Table of change in volume per atom and distance to the site's neighbours for point defects in crystals that contain tellurium

Calculations with r2SCAN in the unnamed code gave the change in volume per atom and distance to the site's neighbours listed here for 14 point defects in crystals that contain tellurium.

| crystal | crystal structure | defect | change in volume (%) | mean distance to neighbours (Å) |
|---|---|---|---|---|
| SrRuTeO6 | P312 | F-doped, cell of 27 atoms | 1.0 | 2.1837 |
| FeTe2 | Pnnm | Bi-doped, cell of 24 atoms | 0.3 | 2.6369 |
| ZnCuAgSnTe4 | I-4 | Ti-doped, cell of 32 atoms | -1.5 | 2.6468 |
| InMo3Te3 | P6_3/m | 16.7% Se | -1.8 | 2.6724 |
| MgTe | R3m | Cl-doped, cell of 24 atoms | -1.1 | 2.6942 |
| Mg2Zn2Hg3Te7 | Cm | 4.76% Sb | -0.2 | 2.7043 |
| PtTe2 | CdI2 type | Al-doped, cell of 27 atoms | 3.3 | 2.7479 |
| ZnCu2GeTe4 | I-4 | In-doped, cell of 40 atoms | 0.7 | 2.7903 |
| HgTe | zinc blende | Sc-doped, cell of 32 atoms | 0.7 | 2.8192 |
| Ge2BiSbTe5 | Cm | P-doped, cell of 36 atoms | -1.5 | 2.8196 |
| MgPbTeSe | R3m | Al-doped, cell of 28 atoms | -1.7 | 2.9672 |
| SnTe | rock salt | 3.7% S | 1.5 | 3.1320 |
| CdHg2Te3 | P3m1 | I-doped, cell of 24 atoms | 2.6 | 3.1908 |
| SrTe | rock salt | Hg-doped, cell of 32 atoms | -1.1 | 3.2372 |

The distance to the site's neighbours and the change in volume per atom did not appear to be related in any clear way here. The distance to the site's neighbours of Sc-doped HgTe (2.8192 Å) was close to that of P-doped Ge2BiSbTe5 (2.8196 Å), yet their change in volume per atom differed clearly, 0.7 % against -1.5 %.